The table below lists the maximum atomic spin moment and maximum gap near the Fermi level of 11 point defects in crystals that contain hafnium, calculated with PBEsol in CP2K 2026.2. Structural relaxation was carried out separately, with r2SCAN, prior to these calculations.

| crystal | crystal structure | defect | max. spin moment of an atom (μB) | max. gap near the Fermi level (eV) |
|---|---|---|---|---|
| HfO2 | P2_1/c | Cd-doped, cell of 24 atoms | 0.447 | 3.91 |
| Zr2HfTiO8 | I-42m | H-doped, cell of 24 atoms | 0.981 | 3.18 |
| ZrHfO4 | Pc | 6.25% N | 0.737 | 2.98 |
| HfTiAl4O10 | Amm2 | Ti interstitial, cell of 49 atoms | 0.002 | 2.79 |
| SrHfO3 | Cmcm | 4.17% N | 0.828 | 2.76 |
| HfTi2VO8 | Pm | O vacancy (site 8 of 8), cell of 23 atoms | 1.028 | 2.30 |
| ZrHf3O8 | I-42m | V-doped, cell of 24 atoms | 1.028 | 2.10 |
| HfSiO4 | I4_1/amd | Ru-doped, cell of 48 atoms | 2.957 | 1.63 |
| Hf3SiO8 | Immm | Sb-doped, cell of 48 atoms | 0.487 | 1.43 |
| ZrHfTi2O8 | Cmm2 | 25% V | 1.056 | 1.20 |
| ZrHfSe4 | – | Zr vacancy, sheet, cell of 23 atoms | 0.425 | 0.71 |

The largest maximum gap near the Fermi level in the table belongs to Cd-doped HfO2, with 3.91 eV. The smallest belongs to the Zr vacancy in ZrHfSe4, with 0.71 eV. The maximum atomic spin moment and the maximum gap near the Fermi level show no clear relation in this table.